Crystals of space group F-43m that contain tellurium and their lattice parameter a, maximum zone-centre phonon frequency without LO shift and shear modulus

In this section I turn to 9 crystals of space group F-43m that contain tellurium. Their lattice parameter a, maximum zone-centre phonon frequency without LO shift and shear modulus, as listed below, come from calculations with MACE-MPA-0 that I carried out in MACE.

\begin{tabular}{lrrr}
\hline
crystal & a (Å) & max. phonon at Γ, no LO shift (cm⁻¹) & shear modulus (GPa) \\
\hline
Ta4AlTe4Se4 & 11.0224 & 291.6 & 28.05 \\
Ta4FeTe4Se4 & 10.9041 & 225.2 & 28.12 \\
Cr4AlCuTe8 & 11.4046 & 263.3 & 22.08 \\
Mg4TeO7 & 8.6884 & 664.3 & 39.74 \\
LiLu4AlTe8 & 12.2885 & 297.0 & 13.02 \\
Be4TeS7 & 9.8924 & 619.5 & 22.73 \\
Ta4InTe4Se4 & 11.1716 & 204.4 & 16.94 \\
Zn4TeO7 & 8.7183 & 624.3 & 35.20 \\
MgZnAl4Te8 & 11.7203 & 295.3 & 17.36 \\
\hline
\end{tabular}

No crystal in the table exceeds Mg4TeO7 in shear modulus (39.74 GPa), and none falls below LiLu4AlTe8 (13.02 GPa). I find that lattice parameter a and shear modulus tend to move in opposite directions: where the lattice parameter a is larger, the shear modulus is usually lower. I note an exception in Ta4AlTe4Se4 and Be4TeS7. Although Ta4AlTe4Se4 has a larger lattice parameter a (11.0224 Å) than Be4TeS7 (9.8924 Å), its shear modulus of 28.05 GPa is higher than the 22.73 GPa found for Be4TeS7.